The table lists the densities of states near the Fermi level of 9 crystals of space group P6_3/mmc, calculated with AM05 in SIESTA. Structures: relaxed with PBE before these calculations. The column of mean atomic mass is taken from the formula alone.

```
crystal  DOS within 0.2 eV of the Fermi level (states/eV per atom)  mean atomic mass (u)
Cr2AlC                                                         0.8                  35.7
Ni2Si                                                          0.6                  48.5
ScZn3                                                          0.5                  60.3
Zn3Cu                                                          0.2                  64.9
Ti3Sn                                                          1.1                  65.6
Co3W                                                           1.0                  90.2
MnGaPt                                                         0.6                 106.6
MnPtGe                                                         0.6                 107.5
Pt2Si                                                          0.4                 139.4
```

The density of states near the Fermi level is highest for Ti3Sn, at 1.1 states/eV per atom, and lowest for Zn3Cu, at 0.2 states/eV per atom. Here mean atomic mass and density of states near the Fermi level vary without a clear connection. Zn3Cu and Ti3Sn have nearly the same mean atomic mass (64.9 u, 65.6 u) but clearly different densities of states near the Fermi level (0.2 states/eV per atom, 1.1 states/eV per atom).